The values below are calculated with r2SCAN in the unnamed plane-wave code and cover the mean nearest-neighbour distance, net spin moment per atom and band gap of 6 crystals that contain indium. The mean atomic mass follows from the formula alone and is not a result of the calculations. These calculations do not establish that every crystal listed can be synthesised. Some are known only as theoretical structures.

```
crystal,mean nearest-neighbour distance (Å),net moment per atom (μB),band gap (eV),mean atomic mass (u)
NaEuInHg (P4/nmm),3.2727,1.8,0.00,123
MnInAgPd (F-43m),2.8074,1.1,0.00,96
In3Co4Au (P-6m2),2.5769,1.0,0.00,97
Eu3In2O5F2 (I4/mmm),2.2693,1.7,0.00,67
AlInCu2O5 (P6_3/mmc),1.9234,0.2,0.00,39
V2Zn5In (C222),2.6875,0.6,0.00,68
```

With 3.2727 Å, NaEuInHg tops the table in mean nearest-neighbour distance, and AlInCu2O5 comes last with 1.9234 Å. A higher mean atomic mass largely goes together with a larger mean nearest-neighbour distance, though not for every pair of crystals. In3Co4Au departs from this trend: its mean atomic mass is higher than that of MnInAgPd (97 u against 96 u), yet its mean nearest-neighbour distance is smaller (2.5769 Å against 2.8074 Å).